Results for crystals of four elements, effective hole mass and effective electron mass

This log entry collects the effective hole mass and effective electron mass of 10 crystals of four elements, calculated at the r2SCAN level in GPAW. Mean atomic mass comes from the chemical formula, not from the calculations.

| crystal | mean atomic mass (u) | hole mass (mₑ) | electron mass (mₑ) |
|---|---|---|---|
| Zn3Pb3Te5S (P3m1) | 124 | 0.4 | 0.486 |
| CdHgSeS (P3m1) | 106 | 0.1 | 0.043 |
| ZnHgSeS (P3m1) | 94 | 0.2 | 0.081 |
| MgZnCd2Se4 (Cm) | 79 | 0.3 | 0.136 |
| Na4Zn3HgAs4 (I-42m) | 66 | 0.2 | 0.090 |
| Sr2TiPbO6 (Fm-3m) | 53 | 1.2 | 0.380 |
| Ba3AsPO8 (R3m) | 50 | 2.6 | 0.530 |
| Rb2Li2SeS (Pmm2) | 49 | 1.1 | 0.315 |
| Sr2AlSbO6 (Fm-3m) | 42 | 1.0 | 0.328 |
| MgCdC2S6 (R-3) | 35 | 1.1 | 0.547 |

Ba3AsPO8 has the largest effective hole mass of the set, 2.6 mₑ, while the smallest effective hole mass is that of CdHgSeS, 0.1 mₑ. As a rule, though with exceptions, the effective hole mass is larger in crystals whose effective electron mass is larger.

Compared with Rb2Li2SeS, Zn3Pb3Te5S has a larger effective electron mass, 0.486 mₑ against 0.315 mₑ, and nevertheless a smaller effective hole mass, 0.4 mₑ against 1.1 mₑ. Among the 3 crystals that contain oxygen, the mean effective hole mass comes to 1.6 mₑ, while the others have a mean of 0.5 mₑ.